Calculated effective electron mass, volume per atom and density of crystals of two elements

The following effective electron mass, volume per atom and density of 8 crystals of two elements come from calculations I ran in VASP 6.6.1 with TPSS.

```
crystal     structure  electron mass (mₑ)  volume per atom (Å³)  density (g/cm³)
CdSe         wurtzite                0.08                 29.78              5.3
InP       zinc blende                0.05                 26.34              4.6
CdS       zinc blende                0.13                 26.13              4.6
Li2Te    antifluorite                0.35                 23.19              3.4
HfS2           Pca2_1                0.92                 19.69              6.8
SiO2           C222_1                0.56                 16.07              2.1
FeS2             Pnnm                1.59                 13.59              4.9
GeO2             Pbca                0.24                  9.80              5.9
```

On the whole, the volume per atom falls as the effective electron mass rises, though not for every pair. HfS2 goes against this. Its effective electron mass is larger than that of GeO2 (0.92 mₑ against 0.24 mₑ), yet its volume per atom is larger (19.69 Å³ against 9.80 Å³). The volume per atom is largest for CdSe and smallest for GeO2.